The table lists the ionisation energy, electron affinity and minimum direct gap of 15 films that contain sulfur, calculated with PBEsol in GPAW.

| crystal | crystal structure | film | ionisation energy (eV) | electron affinity (eV) | minimum direct gap (eV) |
|---|---|---|---|---|---|
| Sb4Te3S3(010) | Cm | 8.2 Å | 4.990 | 4.106 | 1.005 |
| MgZn2HgS4(11-20) | P3m1 | 3.9 Å | 6.195 | 3.746 | 2.449 |
| AgBi2S3Br(010) | P2_1/m | 8.0 Å | 5.170 | 4.339 | 0.832 |
| Zr3S2O4(100) | – | 8 Å, S at the surface | 6.575 | 5.260 | 1.795 |
| SiS2(110) | I-42d | 11.7 Å | 6.731 | 4.338 | 2.415 |
| Li2LuBiS4(010) | C2/m | 5.8 Å | 4.782 | 4.218 | 0.650 |
| ZnCd4Se3S2(100) | Imm2 | 4.2 Å | 5.843 | 3.771 | 2.071 |
| ZnS(11-20) | wurtzite | 11.3 Å | 6.136 | 3.597 | 2.538 |
| TlS(100) | I4/mcm | 3.8 Å | 5.447 | 4.464 | 1.228 |
| ZrS2(010) | P2_1/c | 9.5 Å | 4.144 | 3.403 | 1.028 |
| GaCuS2(110) | I-42d | 7.5 Å | 5.393 | 4.015 | 1.378 |
| SrCu2SiS4(100) | I-42m | 15.3 Å | 4.788 | 3.378 | 1.410 |
| Zn3TeSeS(11-20) | P3m1 | 8.1 Å | 5.521 | 3.655 | 1.865 |
| Hg5Se2S3(110) | – | 10 Å, Se at the surface | 5.268 | 4.821 | 0.447 |
| Y4SeC2S(11-20) | – | 7 Å, S at the surface | 3.217 | 2.467 | 0.881 |

Where the minimum direct gap is larger, the ionisation energy is usually higher too. Against this tendency, ZrS2(010) combines a larger minimum direct gap than Hg5Se2S3(110) (1.028 eV against 0.447 eV) with an ionisation energy that is lower (4.144 eV against 5.268 eV).